# Calculated ionisation energy and band gap of films that contain indium

Below are 15 films that contain indium with their ionisation energy and band gap. All values were calculated with PBEsol using GPAW.

```
crystal,crystal structure,film,ionisation energy (eV),band gap (eV)
YScInN3(110),I4mm,7.0 Å,3.7,0.90
Sc2AlIn3N6(010),C2/m,14.4 Å,3.9,0.41
GaIn2BiSb2(010),Imm2,4.6 Å,4.5,0.55
In2BAs3(11-20),P3m1,6.0 Å,4.6,0.34
GaInTl2Se4(110),P2/m,13.6 Å,4.7,1.09
AlIn2Sb3(11-20),P3m1,9.1 Å,4.7,0.75
GaInSb2(11-20),–,"9 Å, Sb at the surface",4.8,0.93
GaIn2As3(100),I-4m2,8.4 Å,4.9,0.83
InAlSb2(110),I-42d,4.5 Å,5.0,1.22
Al2Ga3InSb6(10-10),P31m,6.6 Å,5.0,0.50
AlIn2As3(100),I-4m2,4.2 Å,5.2,1.51
InP(10-10),wurtzite,3.6 Å,5.3,1.75
LiInTe2(11-20),P3m1,4.5 Å,5.8,2.13
Cs2NaInCl6(110),Fm-3m,14.8 Å,6.8,2.92
Hf2In2O7(010),C2/m,9.0 Å,7.1,2.77
```

The ionisation energy ranges from 3.7 eV for YScInN3(110) up to 7.1 eV for Hf2In2O7(010). In most cases, the crystals with a higher ionisation energy also show a larger band gap. Al2Ga3InSb6(10-10) and YScInN3(110) go against the trend. With 5.0 eV against 3.7 eV, Al2Ga3InSb6(10-10) has the higher ionisation energy, yet its band gap of 0.50 eV is smaller than the 0.90 eV of YScInN3(110). A further case is GaIn2As3(100) compared with GaInTl2Se4(110). With 4.9 eV against 4.7 eV, the ionisation energy of GaIn2As3(100) is higher, yet its band gap is smaller: 0.83 eV for GaIn2As3(100) and 1.09 eV for GaInTl2Se4(110).